**Crystals of space group P3m1: elastic constant C44 and Debye temperature**

This table holds calculated elastic constant C44 and Debye temperature for 13 crystals of space group P3m1. The method is MACE-MPA-0, the program MACE.

| crystal | C44 (GPa) | elastic Debye temperature (K) |
|---|---|---|
| Ni6Pt2Si3Ge | 33.6 | 218.70 |
| Ga3SbAs2 | 23.6 | 253.83 |
| NbRuMo | 71.8 | 349.55 |
| ZrTaC | 21.3 | 293.76 |
| TaVCN | 50.6 | 478.76 |
| NiCuSn2 | 47.1 | 261.55 |
| AlB3P2N2 | 85.2 | 803.17 |
| CuPdSnBi | 29.4 | 179.18 |
| TiNb2SiC4 | 46.5 | 432.50 |
| AlIn2P3 | 28.2 | 332.76 |
| CoNiPd | 82.4 | 426.46 |
| MgCuSeS | 7.2 | 202.84 |
| Cd4Hg2Te5S | 10.3 | 145.88 |

Elastic constant C44 and Debye temperature tend to rise together, with a higher elastic constant C44 mostly paired with a higher Debye temperature. One exception is Ni6Pt2Si3Ge. Its elastic constant C44 is higher than that of ZrTaC, 33.6 GPa against 21.3 GPa, but its Debye temperature is lower, 218.70 K against 293.76 K. Likewise, NbRuMo combines a higher elastic constant C44 than TiNb2SiC4 (71.8 GPa against 46.5 GPa) with a lower Debye temperature (349.55 K against 432.50 K). AlB3P2N2 has the highest Debye temperature, 803.17 K, and Cd4Hg2Te5S the lowest, 145.88 K. For the 3 crystals that contain copper, the mean Debye temperature is 214.52 K. For the rest it is 373.54 K.